We start from 10 crystals that contain iridium. For each of them the table gives the volume per atom and bulk modulus, calculated at the PET-MAD-S 1.6 level with UPET.

| crystal | volume per atom (Å³) | bulk modulus (GPa) |
|---|---|---|
| Al2CuIr (P4/mmm) | 13.236 | 154.45 |
| IrWGe2 (Heusler) | 14.530 | 221.25 |
| CuIrGe2 (Pnnm) | 15.776 | 149.19 |
| La2Pd3IrSi4 (P4mm) | 18.167 | 116.19 |
| RhIrMo6 (P-4m2) | 15.255 | 206.39 |
| ZnCuPd2Ir4B4 (P1) | 12.170 | 217.78 |
| ZnIrRuSn (P4mm) | 14.964 | 191.70 |
| CuIr (WC type) | 13.193 | 221.65 |
| IrBiS (Pmn2_1) | 20.615 | 128.28 |
| IrSbS (Pmn2_1) | 19.500 | 127.33 |

No crystal in the table exceeds IrBiS in volume per atom (20.615 Å³), and none falls below ZnCuPd2Ir4B4 (12.170 Å³). Compare the bulk modulus with the volume per atom: where the first is higher, the second is usually smaller.

The tendency does not hold for RhIrMo6 and Al2CuIr. The bulk modulus of RhIrMo6 is higher, 206.39 GPa against 154.45 GPa, but its volume per atom, 15.255 Å³, is larger than that of Al2CuIr, 13.236 Å³. Another case that goes against the trend involves IrBiS and La2Pd3IrSi4. Although the bulk modulus of IrBiS (128.28 GPa) is higher than that of La2Pd3IrSi4 (116.19 GPa), the volume per atom of IrBiS (20.615 Å³) is larger than that of La2Pd3IrSi4 (18.167 Å³). Split the table into the 4 crystals that contain copper and the rest. The mean volume per atom is 13.594 Å³ in the first group and 17.172 Å³ in the second.

Keep in mind that these calculations say nothing about whether every one of these crystals can actually be made. Some are known only from calculations.